Crystals that contain magnesium: effective hole mass and band gap

Calculations with PBE in CP2K gave the effective hole mass and band gap listed here. The table holds 13 crystals that contain magnesium. Mean atomic mass comes from the formula alone. No calculation is needed.

| crystal | structure | hole mass (mₑ) | mean atomic mass (u) | band gap (eV) |
|---|---|---|---|---|
| MgSn2Pb2Te2Se3 | Cm | 0.138 | 116.82 | 0.403 |
| Mg3ZnTe4 | P-43m | 0.343 | 81.09 | 1.765 |
| MgZnSe2 | Cm | 0.346 | 61.91 | 1.575 |
| MgTa2SnO8 | Amm2 | 1.541 | 52.74 | 2.267 |
| MgGeAsP | P-4 | 0.183 | 50.71 | 0.948 |
| MgHfO3 | Cmcm | 1.085 | 50.16 | 3.055 |
| MgAg2SiS4 | Pmn2_1 | 1.028 | 49.55 | 1.473 |
| MgZn5O6 | P31m | 0.564 | 37.27 | 1.071 |
| MgZr2ZnO6 | R3 | 1.785 | 36.81 | 4.223 |
| MgGa2O4 | spinel | 1.486 | 32.54 | 2.902 |
| Mg3Zn4O7 | R3m | 0.742 | 31.89 | 1.101 |
| Mg2Zn2Si4P3N5 | P1 | 1.780 | 28.42 | 1.801 |
| CaMg3H8 | Immm | 0.460 | 10.09 | 2.119 |

- MgZr2ZnO6 has the largest effective hole mass, at 1.785 mₑ. MgSn2Pb2Te2Se3 has the smallest, at 0.138 mₑ.
- Effective hole mass and band gap tend to go together. Where the effective hole mass is larger, the band gap is usually larger too.
- MgAg2SiS4 and CaMg3H8 are one exception. The effective hole mass of MgAg2SiS4 is larger (1.028 mₑ against 0.460 mₑ). But its band gap is smaller (1.473 eV against 2.119 eV).
- Group the crystals. 6 of them contain oxygen, with a mean effective hole mass of 1.200 mₑ. The others give a mean of 0.611 mₑ.